Gathered in the table are 10 films with (10-10) faces, together with their density of states near the Fermi level and work function as calculated with GPAW using PBE.

| crystal | crystal structure | film | DOS within 0.2 eV of the Fermi level (states/eV per atom) | work function (eV) |
|---|---|---|---|---|
| Pd(10-10) | – | 14 Å, Pd at the surface | 2.1 | 5.20 |
| Ti3Nb(10-10) | – | 11 Å, Nb at the surface | 1.3 | 3.83 |
| Ti3Al(10-10) | – | 11 Å, Al at the surface | 1.1 | 4.36 |
| FeTe(10-10) | NiAs type | 10.7 Å | 1.1 | 4.59 |
| Co(10-10) | – | 11 Å, Co at the surface | 0.9 | 4.74 |
| CuPt(10-10) | R-3m | 6.3 Å | 0.8 | 5.13 |
| PtPb(10-10) | NiAs type | 7.6 Å | 0.8 | 4.02 |
| Hf4AlSi3(10-10) | – | 13 Å, Al at the surface | 0.5 | 4.10 |
| SiC(10-10) | NiAs type | 12.5 Å | 0.4 | 5.90 |
| LiAg(10-10) | – | 8 Å, Li at the surface | 0.3 | 3.37 |

Across the table, the density of states near the Fermi level and the work function appear largely unrelated. The work function spans the range from 3.37 eV for LiAg(10-10) to 5.90 eV for SiC(10-10).